Computed gap between filled and empty levels and maximum atomic spin moment, point defects in crystals that contain rubidium

The gap between filled and empty levels and maximum atomic spin moment shown here were calculated for 8 point defects in crystals that contain rubidium with VASP 6.6.1 at the PBEsol level. Structure relaxation had been done beforehand with PBE.

\begin{tabular}{lrrrr}
\hline
crystal & crystal structure & defect & gap between filled and empty levels (eV) & max. spin moment of an atom (μB) \\
\hline
RbBiF6 & R-3 & F interstitial, +2\% biaxial strain in the (0001) plane, cell of 25 atoms & 1.110 & 0.450 \\
Rb2TeCl6 & Fm-3m & Cl interstitial, cell of 37 atoms & 0.751 & 0.364 \\
Rb2CaSnCl6 & R3 & Cl vacancy (site 1 of 2), cell of 29 atoms & 0.740 & 0.323 \\
RbKIBr & P4/mmm & I vacancy, cell of 31 atoms & 0.114 & 0.009 \\
RbLuSO & R3m & Rb interstitial, cell of 29 atoms & 0.000 & 0.047 \\
RbAlSiO4 & P6\_3 & Rb vacancy, cell of 41 atoms & 0.000 & 0.061 \\
RbKAl2Ge2O8 & P3 & 12.5\% H & 0.000 & 0.274 \\
Rb3NbO8 & I-42m & Rb vacancy (8-fold site), cell of 23 atoms & 0.000 & 0.098 \\
\hline
\end{tabular}

The 4 crystals that contain oxygen have a mean gap between filled and empty levels of 0.000 eV, the others one of 0.679 eV. Most crystals with a larger maximum atomic spin moment also have a larger gap between filled and empty levels, with some exceptions. RbKAl2Ge2O8 with 12.5% H and the I vacancy in RbKIBr go against this. RbKAl2Ge2O8 with 12.5% H has the larger maximum atomic spin moment (0.274 μB against 0.009 μB), yet its gap between filled and empty levels, 0.000 eV, is smaller than that of the I vacancy in RbKIBr, 0.114 eV.